# Calculated effective hole mass and band gap of crystals that contain selenium

The table below lists the effective hole mass and band gap of 6 crystals that contain selenium. All values were calculated with PBE+D3(BJ) in GPAW 26.7.0.

| crystal | hole mass (mₑ) | band gap (eV) |
|---|---|---|
| W4TeSe7 (P3m1) | 1.2 | 0.7 |
| Ta2Se5 (Pmmn) | 0.8 | 0.5 |
| Al8Te2Se5S (Pm) | 0.4 | 1.0 |
| Al2TeSe (Cm) | 0.4 | 0.9 |
| Hf3SeS5 (P3m1) | 0.3 | 0.5 |
| AlGa2InSe4 (P3m1) | 0.3 | 0.9 |

Averaged over the 3 crystals that contain aluminium, the band gap is 0.9 eV. For the others, the mean is 0.6 eV. No clear trend links the band gap to the effective hole mass in this table.